### Maximum atomic spin moment and gap between filled and empty levels of point defects in crystals that contain oxygen

Here we compare 13 point defects in crystals that contain oxygen. For each one the table gives the maximum atomic spin moment and gap between filled and empty levels. The values come from PBE0 calculations in the unnamed code. The geometries are those relaxed with r2SCAN, not with the method used for the values.

| crystal | crystal structure | defect | max. spin moment of an atom (μB) | gap between filled and empty levels (eV) |
|---|---|---|---|---|
| GaCuW2O8 | P2 | 12.5% N | 0.744 | 3.800 |
| ZrO2 | rutile | N-doped, cell of 24 atoms | 0.665 | 3.361 |
| BiVO4 | I4_1/a | far pair of Cl dopants, cell of 24 atoms | 0.717 | 3.350 |
| LuYTa2O8 | C2 | 12.5% N | 0.610 | 2.942 |
| NaTi2BiO6 | R3 | Ti vacancy (6-fold site), cell of 29 atoms | 0.708 | 2.561 |
| Li6BrClO2 | P4/mmm | Mn-doped, cell of 30 atoms | 3.316 | 2.500 |
| InBO3 | R-3c | B vacancy, cell of 39 atoms | 0.910 | 2.457 |
| PbSb2O6 | P-31m | W-doped, cell of 54 atoms | 0.418 | 2.089 |
| BaO2 | Pnma | F-doped, cell of 24 atoms | 0.337 | 1.981 |
| HfVO4 | P2_1 | Li interstitial, cell of 25 atoms | 1.403 | 1.950 |
| Li4Nb3Mn3Te2O16 | Cm | Mn-on-Li antisite (site 4 of 4), cell of 28 atoms | 4.156 | 1.749 |
| MgZn5O6 | Cm | 10% Fe | 3.281 | 1.222 |
| Sr2ZrTiO6 | I4/m | Sr vacancy, cell of 39 atoms | 0.134 | 0.000 |

We find no clear link between the gap between filled and empty levels and the maximum atomic spin moment in these crystals. GaCuW2O8 with 12.5% N has the largest gap between filled and empty levels in the table, at 3.800 eV. The Sr vacancy in Sr2ZrTiO6 has the smallest, at 0.000 eV.